Mean nearest-neighbour distance and c-axis lattice thermal conductivity at 300 K computed for crystals that contain nitrogen

For 8 crystals that contain nitrogen we calculated the mean nearest-neighbour distance and c-axis lattice thermal conductivity at 300 K with PET-MAD-S 1.6, using UPET 0.3.1, and the results are collected in the table below. The column of mean atomic masses is derived from the formulas, not from the calculations.

| crystal | structure | mean nearest-neighbour distance (Å) | c-axis lattice thermal conductivity at 300 K (W/(m K)) | mean atomic mass (u) |
|---|---|---|---|---|
| ScGa2InN4 | R-3m | 2.17 | 3.9 | 44.4 |
| Sc3GaN4 | R-3m | 2.20 | 4.1 | 32.6 |
| Li2HfN2 | P-3m1 | 2.10 | 7.2 | 44.1 |
| Li2SnN2 | P-3m1 | 2.09 | 7.9 | 32.1 |
| Ga3AlN4 | R-3m | 2.08 | 8.2 | 36.5 |
| Al2GaInN4 | P-42m | 1.94 | 80.1 | 36.8 |
| GaAlN2 | R3m | 1.90 | 117.7 | 31.2 |
| AlN | P4_2/mnm | 1.86 | 266.1 | 20.5 |

The c-axis lattice thermal conductivity at 300 K and the mean nearest-neighbour distance broadly move in opposite directions: a higher c-axis lattice thermal conductivity at 300 K usually comes with a smaller mean nearest-neighbour distance. Sc3GaN4 and ScGa2InN4 run against this tendency. Although the c-axis lattice thermal conductivity at 300 K of Sc3GaN4 is higher, 4.1 W/(m K) as against 3.9 W/(m K), its mean nearest-neighbour distance (2.20 Å) is larger than that of ScGa2InN4 (2.17 Å).

The mean c-axis lattice thermal conductivity at 300 K is 118.0 W/(m K) among the 4 crystals that contain aluminium and 5.8 W/(m K) among those that do not. The c-axis lattice thermal conductivity at 300 K is highest for AlN (266.1 W/(m K)) and lowest for ScGa2InN4 (3.9 W/(m K)).